## Films with (100) faces that contain oxygen compared by minimum direct gap, ionisation energy and electron affinity

The values in the following table, the minimum direct gap, ionisation energy and electron affinity of 6 films with (100) faces that contain oxygen, were obtained from PBE calculations in CP2K. The calculations use crystal structures that had already been relaxed with another method, PBEsol.

| crystal | crystal structure | film | minimum direct gap (eV) | ionisation energy (eV) | electron affinity (eV) |
|---|---|---|---|---|---|
| TiO2(100) | Pbcn | 4.5 Å | 3.13 | 7.9 | 4.79 |
| SiGeN2O(100) | P2_1 | 9.6 Å | 3.07 | 6.9 | 3.98 |
| WO3(100) | P4/ncc | 7.9 Å | 1.69 | 8.6 | 6.95 |
| Na3VO4(100) | I-42m | 7.5 Å | 1.95 | 5.5 | 3.50 |
| GeSnO4(100) | Cmmm | 6.5 Å | 1.07 | 8.4 | 7.35 |
| Sr2HfSnO6(100) | I4/m | 8.5 Å | 2.42 | 6.0 | 3.64 |

On the whole, the electron affinity is larger where the ionisation energy is higher, although the rule is not strict. WO3(100) and GeSnO4(100) provide a counterexample. The ionisation energy of WO3(100) is higher (8.6 eV against 8.4 eV), but the electron affinity of WO3(100) is smaller (6.95 eV against 7.35 eV). The ionisation energy ranges from 5.5 eV for Na3VO4(100) up to 8.6 eV for WO3(100).